### The volume per atom and Debye temperature of crystals of four elements

We calculate the volume per atom and Debye temperature of 11 crystals of four elements with MACE-MPA-0 in MACE, and the following table reports the results.

| crystal | volume per atom (Å³) | elastic Debye temperature (K) |
|---|---|---|
| AlIn2BO6 (R32) | 11.7 | 471 |
| NaHf2BiO6 (R3) | 13.8 | 398 |
| Ba2TaSnO6 (Fm-3m) | 15.4 | 388 |
| MgZn6CdO8 (Cm) | 12.9 | 366 |
| TaVRuW (F-43m) | 15.4 | 351 |
| ScCrAu2O4 (P-3m1) | 13.4 | 327 |
| CdCoNiGe (P4mm) | 13.8 | 323 |
| InNi2CuSb (P3m1) | 16.2 | 303 |
| YCuSeO (R3m) | 18.3 | 243 |
| YTlSeS (R3m) | 28.3 | 208 |
| Cs2CuAuO2 (C2/m) | 29.1 | 113 |

Crystals with a larger volume per atom mostly have a lower Debye temperature. Ba2TaSnO6 and ScCrAu2O4 depart from the trend. With a volume per atom of 15.4 Å³, Ba2TaSnO6 exceeds ScCrAu2O4 (13.4 Å³), yet the Debye temperature of Ba2TaSnO6, 388 K, is higher than that of ScCrAu2O4, 327 K.